What follows is a table of electron affinity and minimum direct gap for 15 films that contain scandium, computed with CP2K 2026.2 at the LDA level. The crystal structures used here had already been relaxed with r2SCAN before these calculations were run.

```
crystal           crystal structure    film  electron affinity (eV)  minimum direct gap (eV)
Sc2GeTe4(100)                 I-4m2   8.8 Å                    4.52                      0.6
ScGaO3(001)                    Pnma   7.5 Å                    4.15                      2.8
ScGaCu2O4(11-20)              P-3m1   7.7 Å                    3.85                      1.0
ScInO3(0001)                    R-3  19.1 Å                    3.71                      2.9
ScGa3C3(11-20)                P-6m2   6.9 Å                    3.66                      0.5
ScAl2InN4(11-20)               P3m1   8.3 Å                    3.58                      1.5
ScTlS2(11-20)              P6_3/mmc   3.7 Å                    3.54                      2.4
Sc4InN5(010)                   Immm   4.5 Å                    3.31                      1.0
YScInN3(110)                   I4mm   7.0 Å                    3.23                      0.8
Sc3AlN4(010)                   C2/m   7.7 Å                    3.22                      0.6
YSc2InN4(100)                I4/mmm   9.3 Å                    3.17                      0.9
Sc5GaN6(010)                   C2/m   9.4 Å                    3.07                      1.2
YSc4N5(100)                    I4/m   3.6 Å                    2.93                      0.9
ScAlN2(110)                  P4/mmm   6.4 Å                    2.61                      1.3
ScOF(010)                    P2_1/c   7.7 Å                    1.29                      2.9
```

No clear trend connects the electron affinity with the minimum direct gap here. A close match in electron affinity does not imply a close match in minimum direct gap, as the comparison of ScInO3(0001) and ScGa3C3(11-20) shows: their electron affinities are 3.71 eV and 3.66 eV, their minimum direct gaps 2.9 eV and 0.5 eV.